The table lists the calculated surface energy and mean nearest-neighbour distance of 16 films that contain zinc. All values were obtained with SevenNet-l3i5 in SevenNet 0.13.0.

```
crystal           crystal structure    film  surface energy (J/m²)  mean nearest-neighbour distance (Å)
ZnBeO2(11-20)                  P3m1   8.9 Å                  0.411                                 1.70
TiZnO3(10-11)                   R-3  16.7 Å                  0.915                                 1.89
ZnO(110)                zinc blende   9.7 Å                  0.886                                 1.95
ZnSnO3(0001)                    R-3   4.7 Å                  0.315                                 1.96
MgZn2O3(010)                   Imm2  14.7 Å                  0.887                                 1.97
MgZnCd2S2O2(110)               Amm2   8.7 Å                  0.633                                 2.10
Mg5ZnO6(100)                   C2/m  19.0 Å                  0.830                                 2.12
ZnS(11-20)                   P6_3mc   7.6 Å                  0.417                                 2.29
Zn2CdSe2S(11-20)               P3m1  10.1 Å                  0.346                                 2.42
Zn3Te2S(100)                  I-4m2   4.2 Å                  0.177                                 2.44
ZnHgSeS(11-20)                 P3m1  10.1 Å                  0.147                                 2.45
MgZnSe2(11-20)                 P3m1   8.2 Å                  0.360                                 2.47
ZnHgSe2(11-20)                 P3m1   8.3 Å                  0.140                                 2.50
ZnCoTe2(10-10)                P-3m1  10.9 Å                  0.258                                 2.60
HgZnTe2(11-20)                  R3m   6.8 Å                  0.136                                 2.68
MgZn2Cd2Te5(010)               Imm2   6.7 Å                  0.233                                 2.72
```

In general, a larger mean nearest-neighbour distance is accompanied by a lower surface energy. This trend is not followed by MgZn2O3(010) and ZnBeO2(11-20). For MgZn2O3(010), the mean nearest-neighbour distance is 1.97 Å and the surface energy is 0.887 J/m², while for ZnBeO2(11-20) they are 1.70 Å and 0.411 J/m². Thus the mean nearest-neighbour distance of MgZn2O3(010) is larger, but its surface energy is higher. The mean nearest-neighbour distance of ZnSnO3(0001) is 1.96 Å, close to the 1.97 Å of MgZn2O3(010), whereas the surface energy is 0.315 J/m² for ZnSnO3(0001) and 0.887 J/m² for MgZn2O3(010).